Density of states near the Fermi level, formation energy, Fermi velocity and mean nearest-neighbour distance for a set of crystals of space group R-3m

Given below are density of states near the Fermi level, formation energy, Fermi velocity and mean nearest-neighbour distance of 10 crystals of space group R-3m, as calculated with r2SCAN using VASP.

```
crystal  DOS within 0.2 eV of the Fermi level (states/eV per atom)  formation energy (eV/atom)  mean Fermi velocity (×10⁵ m/s)  mean nearest-neighbour distance (Å)
NbGaO2                                                         0.4                      -1.851                             5.6                               2.1283
Mo2N                                                           0.5                      -0.326                             4.1                               2.1484
Ca2N                                                           0.3                      -0.911                             5.2                               2.4262
Y2C                                                            0.8                      -0.479                             2.3                               2.4871
NbMoSi2                                                        0.8                       0.026                             4.1                               2.5135
TaNbGe2                                                        0.6                      -0.027                             4.7                               2.6200
Zn2SbBr                                                        0.2                      -0.213                             8.2                               2.7991
NbAg                                                           0.8                       0.310                             6.1                               2.8317
GaAgTe2                                                        0.5                      -0.156                             6.4                               2.8932
SnBi                                                           0.6                       0.272                            12.4                               3.4461
```

A tendency is seen: as the formation energy rises, the mean nearest-neighbour distance mostly rises with it. The trend is not followed by NbMoSi2 and Zn2SbBr. The formation energy of NbMoSi2 is higher (0.026 eV/atom, against -0.213 eV/atom for Zn2SbBr), while the mean nearest-neighbour distance of NbMoSi2, at 2.5135 Å, is smaller than the 2.7991 Å of Zn2SbBr.